### Computed minimum direct gaps for a set of crystals that contain sulfur

This entry collects minimum direct gaps for 12 crystals that contain sulfur. The values come from PBEsol calculations carried out in FLEUR. Before these calculations, the structures had been relaxed using r2SCAN+D3(BJ). Mean atomic masses are taken from the chemical formula rather than from the calculations.

| crystal | structure | mean atomic mass (u) | minimum direct gap (eV) |
|---|---|---|---|
| ZrHfS4 | P-3m1 | 66.3 | 1.45 |
| HfPtSe2S2 | P3m1 | 99.3 | 1.07 |
| HfPtS4 | P2/m | 83.6 | 0.90 |
| GaS | P-6m2 | 50.9 | 1.64 |
| InS | P6_3/mmc | 73.4 | 0.75 |
| TiPtS4 | P2/m | 61.9 | 0.54 |
| ZrSnS4 | P-3m1 | 56.4 | 1.53 |
| Mo2Se3S | P3m1 | 76.8 | 1.12 |
| BiSI | Pnma | 122.6 | 1.71 |
| BiSBr | Pnma | 107.0 | 1.91 |
| ZrS2 | R-3m | 51.8 | 1.47 |
| Ga4In4Se7S | P3m1 | 82.7 | 0.48 |

BiSBr has the largest minimum direct gap in the table, at 1.91 eV, while Ga4In4Se7S has the smallest, at 0.48 eV. Within this set, the minimum direct gap and the mean atomic mass vary largely independently of each other. Among the 3 crystals that contain platinum, the minimum direct gap averages 0.84 eV. Among the remaining crystals it averages 1.34 eV.